We calculate the volume per atom and formation energy of 12 crystals that contain bismuth with PET-MAD-S 1.6, using UPET 0.3.1, and collect the values in the table below. The calculations do not produce the mean atomic mass. It comes directly from the chemical formula.

| crystal | structure | volume per atom (Å³) | mean atomic mass (u) | formation energy (eV/atom) |
|---|---|---|---|---|
| Cs2LiBi | Cmcm | 46.183 | 120 | -0.5486 |
| Cd2Sn2BiSb3 | C2 | 35.647 | 130 | -0.0594 |
| K3BiSbCl9 | P3m1 | 32.689 | 55 | -1.5959 |
| CdSnBiP | R3m | 31.706 | 118 | -0.0554 |
| InBi | NiAs type | 31.305 | 162 | 0.0403 |
| Ga3Bi2As | Imm2 | 28.734 | 117 | -0.1329 |
| LuTa2BiSe8 | Cm | 27.836 | 115 | -0.7838 |
| CuBiSe2 | R3m | 27.157 | 108 | -0.1246 |
| LiBiSe2 | P4mm | 25.424 | 93 | -0.7637 |
| InAgBi | Imm2 | 24.823 | 144 | 0.1283 |
| Sc2TaBiN4 | P-6m2 | 12.225 | 67 | -1.2089 |
| Sc2Ga3BiN6 | P3m1 | 11.111 | 49 | -0.6112 |

A higher formation energy tends to go with a higher mean atomic mass in this table. Counter to this tendency, the mean atomic mass of CuBiSe2 (108 u) is lower than that of Cs2LiBi (120 u), even though the formation energy of CuBiSe2 is higher (-0.1246 eV/atom vs -0.5486 eV/atom).

A further exception is Sc2Ga3BiN6. Compared with LuTa2BiSe8, it shows a higher formation energy (-0.6112 eV/atom versus -0.7838 eV/atom) but a mean atomic mass that is lower (49 u versus 115 u). K3BiSbCl9 marks the lower end of the formation energy values with -1.5959 eV/atom, and InAgBi the upper end with 0.1283 eV/atom.